Calculations with PBEsol in GPAW 26.7.0 gave the density and lattice parameter a shown here for 9 crystals of space group I422 that contain tellurium. The mean atomic mass derives from the composition alone and was not part of the calculations.

| crystal | density (g/cm³) | mean atomic mass (u) | a (Å) |
|---|---|---|---|
| NaCuB2Te4 | 6.04 | 77.3 | 7.54 |
| NaAuB2Te4 | 7.06 | 94.0 | 7.69 |
| NaAgB2Te4 | 6.18 | 82.9 | 7.69 |
| Al3GaTe4 | 5.23 | 82.6 | 7.99 |
| NaLiIn2Te4 | 5.53 | 96.2 | 8.09 |
| GaIn3Te4 | 6.60 | 115.6 | 8.14 |
| KNaGa2Te4 | 5.06 | 89.0 | 8.27 |
| BaAl2Te4 | 4.89 | 100.2 | 8.46 |
| Zr2WMoTe16 | 7.28 | 125.2 | 9.12 |

Where the lattice parameter a is larger, the mean atomic mass is mostly higher as well. An exception is KNaGa2Te4: its lattice parameter a is larger than that of NaLiIn2Te4 (8.27 Å against 8.09 Å), but its mean atomic mass is lower (89.0 u against 96.2 u).